### Table of change in volume per atom, density of states near the Fermi level and distance to the site's neighbours for point defects in crystals that contain molybdenum

For this exercise we computed the change in volume per atom, density of states near the Fermi level and distance to the site's neighbours of 12 point defects in crystals that contain molybdenum with LDA, using VASP, and collected the results in the following table.

| crystal | crystal structure | defect | change in volume (%) | DOS within 0.4 eV of the Fermi level (states/eV per atom) | mean distance to neighbours (Å) |
|---|---|---|---|---|---|
| NbMoN2 | Pmm2 | 25% C | 1.0 | 0.2 | 2.1848 |
| CrWMo2N4 | P-3m1 | In-doped, cell of 32 atoms | 2.9 | 0.5 | 2.1980 |
| Hf3MoN4 | Pmn2_1 | 16.7% Nb | −1.2 | 0.3 | 2.2002 |
| TiMo3N4 | P-3m1 | 6.25% S | 2.8 | 0.4 | 2.2677 |
| MoSiC2 | P3m1 | P-doped, cell of 32 atoms | 1.9 | 0.4 | 2.2954 |
| HfMoCN | P3m1 | 25% Sn | 4.4 | 0.4 | 2.3330 |
| TaMoTeSe3 | P3m1 | P-doped, cell of 24 atoms | −0.5 | 0.5 | 2.4082 |
| TaMoSe3S | P3m1 | 16.7% P | −1.6 | 0.4 | 2.4402 |
| Al6CuIrMo | I4mm | Au-doped, cell of 36 atoms | 1.2 | 0.4 | 2.5891 |
| Cu2RhMo | P-6m2 | 25% Mn | −2.7 | 0.9 | 2.6011 |
| TaMoSi3Ge | P4mm | 16.7% Zn | 1.1 | 0.4 | 2.6529 |
| Nb5MoN6 | P-6m2 | 20% Bi | 13.0 | 0.4 | 2.7806 |

The change in volume per atom and the density of states near the Fermi level do not appear to be related in any clear way for these crystals.